Band gaps of crystals that contain lanthanum

The band gaps given here for 7 crystals that contain lanthanum are calculated values (r2SCAN+rVV10, VASP). Structural relaxation was carried out beforehand with PBE+D3(BJ). Unlike the other columns, the mean atomic mass was derived from the formula.

| crystal | structure | mean atomic mass (u) | band gap (eV) |
|---|---|---|---|
| LaIO | P4/nmm | 93.94 | 3.69 |
| La2Se3 | R-3m | 102.95 | 2.16 |
| LaBiO3 | Pmm2 | 79.18 | 1.42 |
| LaVAs2Cl2 | Pm | 68.43 | 0.50 |
| LaYGeI2 | R3m | 110.85 | 0.47 |
| LaI2 | I4/mmm | 130.90 | 0.00 |
| LaYTe6 | Amm2 | 124.18 | 0.00 |

A larger band gap is mostly accompanied by a lower mean atomic mass in this table. Although the band gap of LaIO (3.69 eV) is larger than that of LaVAs2Cl2 (0.50 eV), the mean atomic mass of LaIO (93.94 u) is higher than that of LaVAs2Cl2 (68.43 u).